**Calculated Young's modulus, minimum direct gap and elastic constant C44 of crystals of space group P6_3mc**

For 10 crystals of space group P6_3mc, Young's modulus, minimum direct gap and elastic constant C44 were computed. The method was r2SCAN, and the program was the unnamed code. The table shows the results.

```
crystal    Young's modulus (GPa)  minimum direct gap (eV)  C44 (GPa)
HgZnTe2                    47.48                     0.39         16
Zn2CdTe3                   51.72                     1.37         16
ZnHgSe2                    52.55                     0.26         18
Zn2CdO3                    80.66                     0.55         21
Zn2CdS3                    70.58                     2.04         22
AlGaInSb3                  70.76                     0.15         22
CaCdGeP2                   75.35                     0.19         25
Ga2InAs3                   96.26                     0.29         31
AlGaInP3                  113.43                     1.46         36
MgZn2O3                   121.95                     1.88         43
```

Sorted by elastic constant C44, the crystals show a mostly rising Young's modulus. A crystal with a higher elastic constant C44 usually has a higher Young's modulus. Zn2CdS3 does not follow this. Its elastic constant C44 is higher than that of Zn2CdO3, 22 GPa against 21 GPa. Yet its Young's modulus is lower: 70.58 GPa against 80.66 GPa.